A table of single layers and their effective hole mass and band gap

This table covers 14 single layers. Its columns show the effective hole mass and band gap. Each value is the result of a calculation with PBE, done in VASP 6.6.1.

```
crystal         hole mass (mₑ)  band gap (eV)
SnPb5O6                   6.55            2.2
PbBr2                     2.32            2.7
PbCl2                     1.93            3.1
PbI2                      1.34            2.5
MnCl2                     1.12            1.8
Mg2SiSe6S                 0.58            1.4
Ge2SnSb6Te6Se6            0.57            0.5
ScSbSe3                   0.42            1.1
Ge6SnPbSe5S3              0.39            1.0
Ge5Sn3Se5S3               0.36            0.8
ZrPtSe3S                  0.34            0.6
Ge5Pb3Se5S3               0.33            0.8
Zr2SeS3                   0.23            0.8
Zr2TiSe2S4                0.18            0.4
```

At the top for effective hole mass stands SnPb5O6, with 6.55 mₑ. At the bottom stands Zr2TiSe2S4, with 0.18 mₑ. The band gap and the effective hole mass tend to rise together. Where the band gap is larger, the effective hole mass is usually larger too. Ge5Sn3Se5S3 and Ge2SnSb6Te6Se6 go against the trend. The band gap is 0.8 eV for Ge5Sn3Se5S3 and 0.5 eV for Ge2SnSb6Te6Se6. But the effective hole mass is 0.36 mₑ for Ge5Sn3Se5S3 and 0.57 mₑ for Ge2SnSb6Te6Se6, so it is smaller for Ge5Sn3Se5S3. Split the table in two. The 9 crystals that contain selenium average 0.38 mₑ in effective hole mass, the rest 2.65 mₑ.